# Summary of band gap and minimum optical phonon frequency for crystals that contain aluminium

For 8 crystals that contain aluminium we calculated the band gap and minimum optical phonon frequency with r2SCAN, running the unnamed code, and the results are summarised below.

| crystal | structure | band gap (eV) | min. optical phonon at Γ (cm⁻¹) |
|---|---|---|---|
| LaYAl2O6 | R32 | 5.1 | -82.6 |
| ScAl5N6 | P3m1 | 3.4 | 87.8 |
| Al3Ga2AsP4 | R3m | 1.7 | 59.3 |
| Al2SbAs | P-4m2 | 1.1 | 86.4 |
| Al4Sb3As | R3m | 0.8 | 46.3 |
| AlIn2SbP2 | P3m1 | 0.6 | 47.5 |
| AlGa2InSb4 | Pmm2 | 0.5 | 43.3 |
| Sc2Al | P6_3/mmc | 0.0 | 94.3 |

We see no obvious link between minimum optical phonon frequency and band gap in this set. For ScAl5N6 and Al2SbAs the minimum optical phonon frequency is almost equal (87.8 cm⁻¹, 86.4 cm⁻¹), whereas the band gap is 3.4 eV for one and 1.1 eV for the other.

Negative entries in the phonon table are imaginary frequencies. They show that the structure is not stable as it stands.